This table covers 8 crystals that contain scandium. Its columns hold the effective hole mass and band gap, which we obtain from AK13 calculations in VASP. All structures here are relaxed beforehand with r2SCAN.

```
crystal     structure  hole mass (mₑ)  band gap (eV)
ScAg2BiS4        P2/m           0.303           1.45
YScAl2N4         P2/m           0.525           1.32
ScAl2GaN4        P2/m           0.596           2.43
Sc4Cu4Se7S       Imm2           1.331           1.49
ScAsO4           Cmmm           2.274           1.86
ScSbO4           Cmmm           2.115           2.59
ScAg2SbS4        P2/m           0.252           0.89
ScPO4            Cmmm           2.368           2.20
```

Where the band gap is larger, the effective hole mass tends to be larger too. ScAl2GaN4 and ScAsO4 break the tendency. The band gap is larger for ScAl2GaN4 (2.43 eV, against 1.86 eV), while the effective hole mass is smaller for ScAl2GaN4 (0.596 mₑ, against 2.274 mₑ). Compare also ScSbO4 and ScPO4: the band gap is 2.59 eV for ScSbO4 and 2.20 eV for ScPO4, so ScSbO4 has the larger band gap. The effective hole mass, however, is smaller for ScSbO4 (2.115 mₑ) than for ScPO4 (2.368 mₑ). The series ScPO4 2.20 eV, ScAsO4 1.86 eV, ScSbO4 2.59 eV changes one element down a group, and the band gap goes up at some steps and down at others. We find the largest band gap for ScSbO4, at 2.59 eV, and the smallest band gap for ScAg2SbS4, at 0.89 eV. On average, the band gap is 1.28 eV for the 3 crystals that contain sulfur and 2.08 eV for the others.